# Calculated band gap and maximum zone-centre phonon frequency without LO shift of crystals of space group R3

Each row gives the calculated band gap and maximum zone-centre phonon frequency without LO shift for one of 14 crystals of space group R3. The calculations used LDA, run in VASP 6.6.1.

| crystal | band gap (eV) | max. phonon at Γ, no LO shift (cm⁻¹) |
|---|---|---|
| MgHf2ZnO6 | 4.576 | 680 |
| ZnCdSn2O6 | 1.337 | 619 |
| ScIn3O6 | 2.271 | 622 |
| Na2TaNbO6 | 2.702 | 938 |
| Li2TaSbO6 | 3.226 | 863 |
| SnPbBi2O6 | 2.042 | 562 |
| AlIn3O6 | 1.909 | 646 |
| MgZnGe2O6 | 3.183 | 701 |
| MgZnSn2O6 | 2.068 | 629 |
| Mg2SiGeO6 | 4.937 | 748 |
| YAl3O6 | 5.154 | 765 |
| AlGa2InO6 | 2.882 | 683 |
| Co4Si3Ge | 0.000 | 434 |
| MgZnSi2O6 | 4.837 | 790 |

At the two ends of the range in maximum zone-centre phonon frequency without LO shift stand Na2TaNbO6, with 938 cm⁻¹, and Co4Si3Ge, with 434 cm⁻¹. The maximum zone-centre phonon frequency without LO shift and the band gap broadly increase together across the table. An exception is Na2TaNbO6. With a higher maximum zone-centre phonon frequency without LO shift than MgHf2ZnO6 (938 cm⁻¹ and 680 cm⁻¹), it has the smaller band gap (2.702 eV and 4.576 eV). The same holds for Li2TaSbO6 relative to Mg2SiGeO6. At 863 cm⁻¹, its maximum zone-centre phonon frequency without LO shift is higher than the 748 cm⁻¹ of Mg2SiGeO6, yet its band gap, 3.226 eV, is smaller than the 4.937 eV of Mg2SiGeO6. Replacing one element by the next member of its group lowers the maximum zone-centre phonon frequency without LO shift at each step: MgZnSi2O6 790 cm⁻¹, MgZnGe2O6 701 cm⁻¹, MgZnSn2O6 629 cm⁻¹.